For 6 films with (110) faces, density of states near the Fermi level, surface energy and mean nearest-neighbour distance were calculated with PBEsol, using GPAW. The results are collected below.

| crystal | crystal structure | film | DOS within 0.2 eV of the Fermi level (states/eV per atom) | surface energy (J/m²) | mean nearest-neighbour distance (Å) |
|---|---|---|---|---|---|
| Mn2AlW(110) | Heusler | 8.3 Å | 0.84 | 2.912 | 2.4876 |
| Ta(110) | bcc | 4.6 Å | 1.48 | 2.640 | 2.6951 |
| VAu4(110) | I4/m | 9.0 Å | 0.90 | 1.406 | 2.7606 |
| SiSn3(110) | I-42d | 5.6 Å | 0.51 | 0.409 | 2.8514 |
| Li(110) | fcc | 6.1 Å | 0.58 | 0.557 | 2.9960 |
| Cs(110) | fcc | 10.7 Å | 1.26 | 0.083 | 5.2768 |

Surface energy and mean nearest-neighbour distance mostly change in opposite directions, with higher surface energies going along with smaller mean nearest-neighbour distances. Compare Li(110) and SiSn3(110). With 0.557 J/m², the surface energy of Li(110) is higher than the 0.409 J/m² of SiSn3(110), yet its mean nearest-neighbour distance, 2.9960 Å, is larger than 2.8514 Å. The largest mean nearest-neighbour distance belongs to Cs(110) with 5.2768 Å, the smallest mean nearest-neighbour distance to Mn2AlW(110) with 2.4876 Å.